The table lists bulk modulus, shear modulus and density for 16 crystals of four elements, calculated with SevenNet-l3i5+D3(BJ) in SevenNet.

| crystal | structure | bulk modulus (GPa) | shear modulus (GPa) | density (g/cm³) |
|---|---|---|---|---|
| HfZn2SiO6 | R3 | 217.8 | 98 | 7.14 |
| Hf2SiSnO8 | P-1 | 212.6 | 105 | 7.79 |
| HfSi2SnO8 | I-4m2 | 211.9 | 95 | 6.15 |
| SrHf2PbO6 | Fm-3m | 169.8 | 92 | 8.83 |
| Cd4SiSnO8 | P2/m | 157.4 | 48 | 7.12 |
| NaLaSn2O6 | P4/mmm | 156.9 | 77 | 6.15 |
| Zn5TeSe2S2 | I-4m2 | 67.6 | 22 | 5.01 |
| Ga4SbAs2P | Amm2 | 65.0 | 28 | 5.16 |
| RbY2AgF8 | P2_1/m | 60.2 | 22 | 4.49 |
| Mo4TeSe6S | Pm | 47.2 | 18 | 6.97 |
| Ba3SrSn4O8 | P1 | 46.1 | 23 | 5.96 |
| AlSbTeSe2 | R3m | 36.1 | 14 | 5.79 |
| GaInSeS | P-6m2 | 34.5 | 13 | 4.78 |
| In6Te2Se3S | Cm | 23.8 | 11 | 6.23 |
| Na4Li2CdBr8 | I4/mmm | 22.4 | 12 | 3.74 |
| Cs2SI3Br3 | R3m | 10.7 | 3 | 4.41 |

Where the bulk modulus is higher, the density is mostly higher as well. Against the trend, Zn5TeSe2S2, although its bulk modulus (67.6 GPa) is higher than that of In6Te2Se3S (23.8 GPa), has a density of 5.01 g/cm³, which is lower than the 6.23 g/cm³ of In6Te2Se3S. Likewise, RbY2AgF8 has a higher bulk modulus than AlSbTeSe2 (60.2 GPa and 36.1 GPa), but a lower density (4.49 g/cm³ and 5.79 g/cm³). Splitting the table into the 4 crystals that contain hafnium and the rest gives a mean density of 7.48 g/cm³ for the first group and 5.48 g/cm³ for the second. Across the table, the density ranges from 3.74 g/cm³ for Na4Li2CdBr8 to 8.83 g/cm³ for SrHf2PbO6.